This table collects calculated band gap, electron affinity, ionisation energy and mean nearest-neighbour distance for 12 sheets that contain tellurium. The method throughout is r2SCAN+rVV10, and the program is VASP.

| crystal | form | band gap (eV) | electron affinity (eV) | ionisation energy (eV) | mean nearest-neighbour distance (Å) |
|---|---|---|---|---|---|
| SiTe2 | 2 layers | 1.35 | 3.955 | 5.30 | 2.5187 |
| Ge4TeSe3 | single layer | 1.32 | 3.311 | 4.63 | 2.5508 |
| PbPTe3 | 2 layers | 1.24 | 4.082 | 5.32 | 2.5772 |
| WMoTe3Se | 2 layers | 1.18 | 3.983 | 5.16 | 2.6285 |
| MoTe2 | turned 180°, Te over a hollow | 1.15 | 3.941 | 5.09 | 2.7236 |
| WTe2 | 2 layers | 1.12 | 3.734 | 4.86 | 2.7203 |
| SnTe | single layer | 0.93 | 3.291 | 4.22 | 2.9006 |
| PbBi2Te4 | 2 layers | 0.93 | 4.347 | 5.27 | 3.1330 |
| BiSbTeSe2 | 2 layers | 0.91 | 4.712 | 5.62 | 2.9023 |
| Bi2Te3 | parallel, Te over a deeper Te | 0.88 | 4.419 | 5.30 | 3.1001 |
| SnSb2Te4 | 2 layers | 0.55 | 4.231 | 4.78 | 3.0585 |
| GeSnSb4Te8 | 2 layers | 0.48 | 4.246 | 4.73 | 3.0008 |

The mean nearest-neighbour distance and the band gap tend to run in opposite directions here. Where the mean nearest-neighbour distance is larger, the band gap is mostly smaller. One exception is PbBi2Te4. Its mean nearest-neighbour distance is larger than that of GeSnSb4Te8 (3.1330 Å against 3.0008 Å), yet its band gap is larger (0.93 eV against 0.48 eV). The largest band gap in the table belongs to SiTe2 (1.35 eV). The smallest band gap belongs to GeSnSb4Te8 (0.48 eV). A mean band gap of 0.65 eV is found for the 3 crystals that contain antimony, against 1.12 eV for all other crystals in the table.